Calculated values of density of states near the Fermi level and work function for films that contain oxygen

Here we gather the calculated density of states near the Fermi level and work function of 8 films that contain oxygen. Every value was obtained with PBEsol using Quantum ESPRESSO. The structures used here were not relaxed with the same method but had been relaxed beforehand with PBE.

```
crystal        crystal structure                     film  DOS within 0.2 eV of the Fermi level (states/eV per atom)  work function (eV)
Ba2PdO3(100)                Immm                    9.7 Å                                                      0.281                 2.6
Na2CuO2(010)                Immm                    9.1 Å                                                      0.288                 3.1
W2SO3(100)                     –   10 Å, S at the surface                                                      0.339                 4.8
TiIrO4(100)                I-4m2                    7.7 Å                                                      0.349                 5.9
CuO(101)                P4_2/mmc                   10.3 Å                                                      0.615                 5.5
TiNbO4(010)                 Cmmm                    6.8 Å                                                      0.686                 4.3
Ir5Se2O8(100)                  –  11 Å, Se at the surface                                                      0.689                 5.0
IrO2(100)                 rutile                   11.4 Å                                                      0.829                 6.2
```

A general trend links the two properties, in that a larger work function usually comes with a higher density of states near the Fermi level. Compare TiIrO4(100) with TiNbO4(010): TiIrO4(100) has the larger work function, 5.9 eV against 4.3 eV, while its density of states near the Fermi level of 0.349 states/eV per atom is lower than the 0.686 states/eV per atom of TiNbO4(010). Of all the crystals in the table, IrO2(100) has the highest density of states near the Fermi level, at 0.829 states/eV per atom, whereas Ba2PdO3(100) has the lowest density of states near the Fermi level, at 0.281 states/eV per atom.